**Results for crystals of space group P-6m2: volume per atom and density**

The table below lists the volume per atom and density of 13 crystals of space group P-6m2, as calculated with rSCAN in GPAW.

| crystal | volume per atom (Å³) | density (g/cm³) |
|---|---|---|
| Au2SnBi | 24.680 | 12.14 |
| Ba2Cu2AsP | 24.419 | 5.75 |
| Sr2Au2AsP | 24.125 | 7.74 |
| LaYBe3As4 | 23.084 | 4.43 |
| AgAu2Sn | 21.894 | 11.77 |
| SiGe | 21.389 | 3.91 |
| Ca2Cu2AsP | 19.137 | 4.53 |
| Cd2Cu2AsP | 17.706 | 7.16 |
| Mg2Cu2AsP | 16.266 | 4.79 |
| ScAlN2 | 11.631 | 3.57 |
| GaAlN2 | 10.533 | 4.92 |
| Ta2VN3 | 10.085 | 12.48 |
| VW2N3 | 9.658 | 13.20 |

No clear relation between volume per atom and density is apparent in this table. The density of a crystal is its mean atomic mass divided by its volume per atom. For mass in u and volume in Å³, a factor of 1.6605 converts the result to g/cm³. A close match in volume per atom does not imply a close match in density. The volume per atom of Au2SnBi is 24.680 Å³ and that of Ba2Cu2AsP is 24.419 Å³, while the corresponding densities are 12.14 g/cm³ and 5.75 g/cm³.